### Calculated elastic constant C13 and bulk modulus for crystals of space group R-3m

The following 10 crystals of space group R-3m were calculated with PBEsol in VASP. The table gives their elastic constant C13 and bulk modulus.

```
crystal  C13 (GPa)  bulk modulus (GPa)
Y2C             22                62.5
ZrHfN2         195               278.5
V2AlC           97               174.3
LaCuO2          80               109.8
NiCu           116               199.0
ScAuTe2         43                41.8
Bi4Te3          30                40.9
ZrTiN2         192               275.4
SrSi2           23                60.3
KAsF6            9                18.4
```

Crystals with a higher bulk modulus tend to have a higher elastic constant C13 as well, though not without exception. Y2C is an exception to this: its bulk modulus is higher than that of ScAuTe2 (62.5 GPa against 41.8 GPa), yet its elastic constant C13 is lower (22 GPa against 43 GPa). The elastic constant C13 ranges from 9 GPa for KAsF6 to 195 GPa for ZrHfN2.